Table of surface energy and mean nearest-neighbour distance for films that contain cobalt

The workflow computed surface energy and mean nearest-neighbour distance for 17 films that contain cobalt. It used PET-OMat-S as the method and UPET as the program. The results are collected in the following table.

| crystal | crystal structure | film | surface energy (J/m²) | mean nearest-neighbour distance (Å) |
|---|---|---|---|---|
| MnCo2(0001) | CdI2 type | 5.9 Å | 2.172 | 2.411 |
| MnCoB4(110) | Pmm2 | 4.7 Å | 2.098 | 1.778 |
| CoGe(001) | P2_13 | 9.3 Å | 1.256 | 2.366 |
| Fe3Co2(010) | Fmmm | 6.0 Å | 2.368 | 2.424 |
| CoRu3(100) | Imm2 | 8.0 Å | 2.928 | 2.519 |
| CoNiPt(010) | Imm2 | 3.6 Å | 2.192 | 2.458 |
| CoNiPt2(110) | Pmmm | 6.4 Å | 1.729 | 2.601 |
| CoNi2(100) | C2/m | 18.0 Å | 2.162 | 2.453 |
| FeCoN(100) | Pmn2_1 | 5.6 Å | 1.624 | 1.822 |
| CoNiSi2(010) | Pmc2_1 | 5.7 Å | 2.887 | 2.234 |
| Co2Rh2Ru(110) | I4/mmm | 7.5 Å | 2.525 | 2.470 |
| Co2Pd(11-20) | CdI2 type | 6.6 Å | 1.867 | 2.430 |
| TiTaCo2Si2(100) | Pmn2_1 | 7.3 Å | 2.678 | 2.351 |
| LaCoCuGe2(100) | I-4m2 | 4.1 Å | 1.062 | 2.392 |
| FeCoNi2(110) | Pmmm | 6.0 Å | 2.110 | 2.454 |
| TaCo3(111) | Cu3Au type | 6.2 Å | 2.436 | 2.535 |
| Al2CoCu(110) | P4/mmm | 4.0 Å | 1.605 | 2.481 |

For CoRu3(100), the surface energy is 2.928 J/m². No other crystal in the table reaches this value. At the other end, LaCoCuGe2(100) has the lowest surface energy, 1.062 J/m². In this table, the surface energy and the mean nearest-neighbour distance show no clear relation.